# Band gap and electron affinity of films that contain phosphorus

The table lists band gap and electron affinity for 20 films that contain phosphorus. All values were calculated with PBEsol in VASP. The geometries used here come from an earlier relaxation with PBE.

| crystal | crystal structure | film | band gap (eV) | electron affinity (eV) |
|---|---|---|---|---|
| AlInAsP(11-20) | R3m | 10.3 Å | 0.880 | 4.325 |
| Li3PSe2S2(110) | Fmm2 | 14.4 Å | 2.100 | 3.867 |
| Al2In3P5(11-20) | R3m | 6.1 Å | 0.703 | 4.774 |
| AlP(110) | zinc blende | 3.9 Å | 2.232 | 3.830 |
| In3SbP2(100) | I-4m2 | 8.8 Å | 0.594 | 4.143 |
| Al4SbAsP2(010) | Cm | 6.1 Å | 0.179 | 5.116 |
| ScPO4(100) | I-4 | 14.3 Å | 2.837 | 4.019 |
| In5Sb3P2(110) | – | 12 Å, P at the surface | 0.249 | 4.517 |
| Al2GaIn2P5(11-20) | R3m | 6.0 Å | 0.620 | 4.875 |
| MgSiP2(010) | Pna2_1 | 12.1 Å | 1.640 | 3.985 |
| P2Te3(010) | Pnma | 3.8 Å | 1.182 | 3.851 |
| AlIn4P5(11-20) | R3m | 8.3 Å | 1.371 | 3.994 |
| Al2Ga3P5(11-20) | R3m | 5.8 Å | 0.483 | 5.083 |
| Si2P2O(010) | Cmc2_1 | 12.7 Å | 0.982 | 4.265 |
| NaSrP(10-10) | P-62m | 20.0 Å | 0.612 | 2.087 |
| AlInP2(11-20) | R3m | 6.1 Å | 0.621 | 4.856 |
| Al3B2P5(100) | Imm2 | 7.2 Å | 0.906 | 4.603 |
| Al5SbAs3P(010) | Imm2 | 8.2 Å | 0.724 | 4.291 |
| BP(11-20) | R-3m | 8.1 Å | 0.278 | 5.096 |
| AlGa2In3As3P3(10-10) | P31m | 6.2 Å | 0.870 | 4.481 |

The electron affinity ranges from 2.087 eV for NaSrP(10-10) to 5.116 eV for Al4SbAsP2(010). A tendency is seen: as the electron affinity rises, the band gap mostly falls. The trend is not followed by Si2P2O(010) and NaSrP(10-10). The electron affinity of Si2P2O(010) is larger (4.265 eV, against 2.087 eV for NaSrP(10-10)), while the band gap of Si2P2O(010), at 0.982 eV, is larger than the 0.612 eV of NaSrP(10-10). A further exception is found for Al3B2P5(100) and In3SbP2(100): Al3B2P5(100) has the larger electron affinity (4.603 eV against 4.143 eV), yet its band gap is larger than that of In3SbP2(100) (0.906 eV against 0.594 eV). For ScPO4(100) and MgSiP2(010), the electron affinity is nearly identical (4.019 eV, 3.985 eV), while the band gap is clearly different (2.837 eV, 1.640 eV).